The table lists minimum direct gaps for 9 crystals of space group Fm-3m that contain oxygen, calculated with LDA in ABINIT. All crystal structures come from a prior relaxation with PBEsol. The column of mean atomic mass follows directly from each formula.

| crystal | minimum direct gap (eV) | mean atomic mass (u) |
|---|---|---|
| Ba2AlSbO6 | 1.451 | 51.94 |
| Ba2ZrTiO6 | 2.319 | 50.97 |
| Ba2TiPbO6 | 1.529 | 62.57 |
| SrCaTi2O6 | 1.839 | 31.94 |
| BaSrTi2O6 | 1.781 | 41.67 |
| K2TaNbO6 | 1.765 | 44.80 |
| K2TaAsO6 | 1.923 | 43.01 |
| BaSrHf2O6 | 3.598 | 67.79 |
| Ba2HfTiO6 | 2.403 | 59.70 |

The data show no clear dependence of minimum direct gap on mean atomic mass. The minimum direct gap of BaSrHf2O6, 3.598 eV, is the largest in the table. That of Ba2AlSbO6, 1.451 eV, is the smallest. Although Ba2AlSbO6 and Ba2ZrTiO6 are nearly equal in mean atomic mass, at 51.94 u and 50.97 u, their minimum direct gap differs clearly, at 1.451 eV and 2.319 eV.

Calculations of this kind do not determine which crystals can be made. Some of those listed exist only on paper.